## Calculated formation energy and volume per atom of crystals of space group Pmm2

We ran RPBE calculations in SIESTA for 9 crystals of space group Pmm2. The table shows the resulting formation energy and volume per atom.

| crystal | formation energy (eV/atom) | volume per atom (Å³) |
|---|---|---|
| CrMoN2 | -0.3910 | 9.4 |
| AlWN2 | -0.3638 | 9.9 |
| WMoN2 | -0.2283 | 10.5 |
| Sr2ZrTiO6 | -3.1235 | 14.0 |
| Ti3VSi8 | -0.4546 | 14.3 |
| Ti3TaSi8 | -0.4564 | 14.8 |
| Ti3NbSi8 | -0.4890 | 14.8 |
| TaWMo2P4 | -0.6188 | 15.2 |
| ZrTi3Si8 | -0.5460 | 15.3 |

In most cases, the crystal with the larger volume per atom has the lower formation energy. Ti3TaSi8 and Sr2ZrTiO6 break the trend. With 14.8 Å³, the volume per atom of Ti3TaSi8 is larger than the 14.0 Å³ of Sr2ZrTiO6. The formation energy of Ti3TaSi8 is higher, though: -0.4564 eV/atom against -3.1235 eV/atom. WMoN2 and CrMoN2 are also an exception. WMoN2 has the larger volume per atom (10.5 Å³ against 9.4 Å³), but its formation energy is higher: -0.2283 eV/atom against -0.3910 eV/atom.